## Effective electron mass and band gap of crystals that contain aluminium

The effective electron mass and band gap of 12 crystals that contain aluminium were calculated with optB88-vdW, using CP2K, and are given in the table. Before these runs, each structure was relaxed with r2SCAN.

| crystal | structure | electron mass (mₑ) | band gap (eV) |
|---|---|---|---|
| Al5GaSb6 | Cm | 0.097 | 0.895 |
| Al2GaIn3N6 | P3m1 | 0.098 | 0.317 |
| AlGa4N5 | R3m | 0.188 | 2.054 |
| YAlGa2N4 | I-4 | 0.255 | 2.048 |
| AlGa2N3 | Immm | 0.285 | 1.199 |
| AlGa4P5 | R3m | 0.326 | 1.657 |
| Al3In2P5 | R3m | 0.365 | 1.249 |
| La2LuAlO6 | P-6m2 | 0.441 | 3.362 |
| La2ScAlO6 | P4/mmm | 0.465 | 2.874 |
| La2YAlO6 | P4/mmm | 0.490 | 1.805 |
| Rb2KAlF6 | Fm-3m | 0.495 | 6.804 |
| La2LuAlO6 | C2/m | 0.835 | 3.747 |

On the whole, effective electron mass follows band gap: the larger the band gap, the larger the effective electron mass, with exceptions. AlGa4N5 and Al3In2P5 go against this: AlGa4N5 has the larger band gap (2.054 eV against 1.249 eV) but the smaller effective electron mass (0.188 mₑ against 0.365 mₑ). Likewise, YAlGa2N4 has a larger band gap than AlGa4P5 (2.048 eV vs. 1.657 eV) but a smaller effective electron mass (0.255 mₑ vs. 0.326 mₑ). Rb2KAlF6 has the largest band gap at 6.804 eV. Al2GaIn3N6 has the smallest band gap at 0.317 eV.